We report here the gap between filled and empty levels and maximum atomic spin moment of 18 point defects in crystals that contain oxygen, each calculated with PBE in GPAW.

\begin{tabular}{lrrrr}
\hline
crystal & crystal structure & defect & gap between filled and empty levels (eV) & max. spin moment of an atom (μB) \\
\hline
MnAs2O6 & P-31m & Mn interstitial, cell of 28 atoms & 0.00 & 4.351 \\
HfO2 & P4\_2/mnm & Hf vacancy, cell of 23 atoms & 0.00 & 0.412 \\
Cu2O & Pn-3m & O interstitial, cell of 25 atoms & 0.00 & 0.270 \\
MnPbO4 & Cmmm & Cr-doped, −1.2\% biaxial strain in the (001) plane, cell of 24 atoms & 0.00 & 2.781 \\
YTaO4 & P2/c & Ta-on-Y antisite, cell of 24 atoms & 0.00 & 0.897 \\
MgZn5O6 & Cm & Zn vacancy (site 4 of 5), cell of 23 atoms & 0.00 & 0.242 \\
Bi2SeO2 & I4/mmm & As-doped, cell of 25 atoms & 0.00 & 0.188 \\
Al3NO3 & R-3m & C-doped, cell of 28 atoms & 0.00 & 0.229 \\
Al4GeO8 & C2/m & 25\% Zn & 0.00 & 0.236 \\
SrTiO3 & Amm2 & Ti vacancy, cell of 29 atoms & 0.00 & 0.397 \\
ScIn3O6 & R3 & In vacancy (site 3 of 3), cell of 29 atoms & 0.00 & 0.379 \\
ZnCdSn2O6 & R3 & Sn vacancy (site 2 of 2), cell of 39 atoms & 0.00 & 0.338 \\
MgZn3O4 & Pmm2 & N-doped, cell of 32 atoms & 0.08 & 0.213 \\
ZrHf2MoO8 & Amm2 & O vacancy (site 4 of 6), cell of 23 atoms & 0.18 & 2.413 \\
BaTiO3 & Amm2 & V-doped, cell of 30 atoms & 0.29 & 0.827 \\
TiSi2O6 & C2 & 16.7\% P & 0.75 & 0.298 \\
Na3CuO2 & R-3c & Co-doped, cell of 24 atoms & 0.83 & 1.711 \\
MgO2 & Pa-3 & 12.5\% Cl & 0.90 & 0.366 \\
\hline
\end{tabular}

In the present data, maximum atomic spin moment and gap between filled and empty levels vary largely independently of each other.